## Computed elastic constant C12 and mean nearest-neighbour distance for crystals of space group P6_3/mmc

This table covers 10 crystals of space group P6_3/mmc. The elastic constant C12 and mean nearest-neighbour distance shown for each were computed with PET-OMat-S, and the runs were done in UPET 0.3.1.

```
crystal    C12 (GPa)  mean nearest-neighbour distance (Å)
CeAl3NiPd       55.4                                 2.67
AlW2N          223.8                                 2.34
Ta2GaFe3       131.8                                 2.53
ScTi2N          73.1                                 2.34
BaMoS3          34.8                                 2.64
Na2Pt           34.7                                 2.93
NiIrGe         504.0                                 2.51
MoB2           139.9                                 1.93
NaLiS2          60.7                                 2.45
Ti3CrC2        136.7                                 2.22
```

On the whole, a larger mean nearest-neighbour distance goes with a lower elastic constant C12, but not in every case. One exception is NiIrGe, with a mean nearest-neighbour distance of 2.51 Å and an elastic constant C12 of 504.0 GPa, compared with Ti3CrC2, with a mean nearest-neighbour distance of 2.22 Å and an elastic constant C12 of 136.7 GPa. Its mean nearest-neighbour distance is larger, but its elastic constant C12 is higher.